**Calculated distance to the site's neighbours and maximum gap near the Fermi level of sodium-doped crystals**

We start with 12 sodium-doped crystals. Their distance to the site's neighbours and maximum gap near the Fermi level were calculated with PBE in VASP, and the table shows the results.

| crystal | crystal structure | defect | mean distance to neighbours (Å) | max. gap near the Fermi level (eV) |
|---|---|---|---|---|
| Cu5Ag3O4 | P2/m | Na-doped, cell of 24 atoms | 2.163 | 0.455 |
| LiNbWO6 | R3 | Na-doped, cell of 36 atoms | 2.388 | 2.638 |
| K2LiAgS2 | P-4m2 | Na-doped, cell of 24 atoms | 3.129 | 1.312 |
| KYF4 | R-3m | Na-doped, cell of 24 atoms | 2.486 | 7.031 |
| AgCl | rock salt | Na-doped, cell of 32 atoms | 2.831 | 1.008 |
| RbKH2 | R-3m | Na-doped, cell of 28 atoms | 2.718 | 3.080 |
| Li2HfWO6 | R3 | Na-doped, cell of 40 atoms | 2.197 | 2.944 |
| LiAlO2 | P4_12_12 | Na-doped, cell of 32 atoms | 2.218 | 4.453 |
| Mg2Al3GaO8 | C2/m | Na-doped, cell of 28 atoms | 2.180 | 3.358 |
| Li3PO4 | Pmn2_1 | Na-doped, cell of 32 atoms | 2.256 | 5.734 |
| Mg2NbAlO6 | R3 | Na-doped, cell of 40 atoms | 2.289 | 3.691 |
| SrTi2PbO6 | P4mm | Na-doped, cell of 40 atoms | 2.892 | 1.768 |

At one end of the range is Na-doped KYF4, whose maximum gap near the Fermi level is largest in the table at 7.031 eV, and at the other end is Na-doped Cu5Ag3O4, whose maximum gap near the Fermi level is smallest, at 0.455 eV. If you compare the maximum gap near the Fermi level with the distance to the site's neighbours crystal by crystal, no clear trend appears.